## Films with (010) faces: minimum direct gap and surface energy

The values in the table are not measured but calculated: minimum direct gap and surface energy for 10 films with (010) faces, obtained with PBE in Quantum ESPRESSO 7.5.

| crystal | crystal structure | film | minimum direct gap (eV) | surface energy (J/m²) |
|---|---|---|---|---|
| Au2O3(010) | Fdd2 | 9.7 Å | 0.246 | 1.1 |
| Ga5InAs6(010) | Cm | 18.6 Å | 0.535 | 0.5 |
| Zn4CdTeS4(010) | R3m | 6.0 Å | 1.859 | 0.3 |
| La2LuYO6(010) | Cm | 5.7 Å | 2.649 | 1.1 |
| AlGaCu2O4(010) | C2/m | 4.4 Å | 0.789 | 1.1 |
| Ta2O5(010) | Cmmm | 19.7 Å | 1.995 | 0.6 |
| ZnCd2Se2S(010) | Cm | 4.2 Å | 2.074 | 0.2 |
| Si4GeC(010) | Cm | 3.6 Å | 1.246 | 0.9 |
| AlGaInAs3(010) | Cm | 6.2 Å | 0.919 | 0.6 |
| Ge2BiSbTe5(010) | Cm | 6.2 Å | 0.876 | 0.1 |

A mean surface energy of 1.0 J/m² is found for the 4 crystals that contain oxygen, and one of 0.4 J/m² for the rest. Comparing the minimum direct gap and the surface energy column, we find no clear trend between them.